# A table of fluorine-doped crystals and their maximum gap near the Fermi level, change in volume per atom and distance to the site's neighbours

Below are calculated maximum gap near the Fermi level, change in volume per atom and distance to the site's neighbours for 11 fluorine-doped crystals. The calculations used r2SCAN and ran in the unnamed code.

```
crystal      crystal structure                     defect  max. gap near the Fermi level (eV)  change in volume (%)  mean distance to neighbours (Å)
Mg2SiO4                  P-3m1  F-doped, cell of 42 atoms                               3.096                 1.865                            1.919
ZnGeN2                  Pna2_1  F-doped, cell of 32 atoms                               2.351                 1.014                            2.221
MgZn6CdO8                   Cm  F-doped, cell of 32 atoms                               1.205                 2.044                            2.217
TiO2                  P4_2/mnm  F-doped, cell of 24 atoms                               2.428                 1.199                            2.144
MoO2                  fluorite  F-doped, cell of 48 atoms                               1.187                 0.317                            2.229
ZnO                   wurtzite  F-doped, cell of 36 atoms                               1.145                 1.696                            2.167
BaTiO3                     R3m  F-doped, cell of 35 atoms                               2.303                -1.215                            2.211
CdSnO3                     R-3  F-doped, cell of 40 atoms                               1.588                 1.537                            2.282
HfO2                      Pbca  F-doped, cell of 48 atoms                               4.546                 0.536                            2.310
Ba3SrMo4O16                 P1  F-doped, cell of 48 atoms                               3.062                -0.206                            2.048
TiNiO3                     R-3  F-doped, cell of 40 atoms                               1.933                 0.718                            2.151
```

The maximum gap near the Fermi level ranges from 1.145 eV for F-doped ZnO up to 4.546 eV for F-doped HfO2. In this set, the maximum gap near the Fermi level does not track the distance to the site's neighbours. The two seem unrelated. On average, the maximum gap near the Fermi level is 1.567 eV for the 3 crystals that contain zinc, and 2.518 eV for the others.